**Change in volume per atom and maximum gap near the Fermi level of point defects in crystals that contain niobium, as calculated**

Let's start with the table. It holds the change in volume per atom and maximum gap near the Fermi level of 14 point defects in crystals that contain niobium, all computed with HSE06 in the unnamed code.

```
crystal    crystal structure                      defect  change in volume (%)  max. gap near the Fermi level (eV)
LiNbO2              P6_3/mmc                    2.78% Se                  2.43                               2.366
Mg3Nb6O11              P-3m1  As-doped, cell of 40 atoms                  3.51                               0.298
LiNbO3                   R3c                      25% Cu                  1.74                               2.721
ScNbO4                  P2/c   Y-doped, cell of 24 atoms                  2.39                               5.217
NbInO4                  P2/c   S-doped, cell of 24 atoms                  5.09                               3.864
LiNb3O8                 Cmcm  Pt-doped, cell of 48 atoms                 -0.30                               2.701
HfNb3O6                  R-3  Br-doped, cell of 40 atoms                  2.16                               0.934
NbTl3S4                I-43m                    8.33% Hg                 -1.35                               1.280
Nb2O5                   C2/c   V-doped, cell of 28 atoms                 -1.52                               3.808
KNbO3                   Amm2   F-doped, cell of 40 atoms                 -1.18                               2.778
NbGaO4                  C2/m   S-doped, cell of 36 atoms                  3.33                               3.827
NbAlO4                  C2/m                      25% Ga                  1.52                               5.215
Ca2Nb2O7               Fd-3m  Bi-doped, cell of 44 atoms                  0.57                               2.618
Ba3Nb2O8                R-3m                     3.12% S                  2.28                               5.320
```

If you look for a relation between the maximum gap near the Fermi level and the change in volume per atom here, you won't find a clear one.